This table gathers calculated density of states near the Fermi level and lattice parameter a for 7 crystals of space group P-6m2 that contain nitrogen. The calculations were done in Quantum ESPRESSO with AM05.

| crystal | DOS within 0.2 eV of the Fermi level (states/eV per atom) | a (Å) |
|---|---|---|
| NbVN2 | 0.15 | 2.832 |
| TiNbN2 | 0.60 | 2.904 |
| Nb3VN4 | 0.27 | 2.914 |
| NbRuN2 | 0.90 | 2.915 |
| HfMoN2 | 0.28 | 2.925 |
| Nb3MoN4 | 0.27 | 2.942 |
| TaNb3N4 | 0.19 | 2.953 |

In this table the density of states near the Fermi level and the lattice parameter a are not related in any clear way. TaNb3N4 has the largest lattice parameter a here, 2.953 Å, while NbVN2 has the smallest lattice parameter a, 2.832 Å.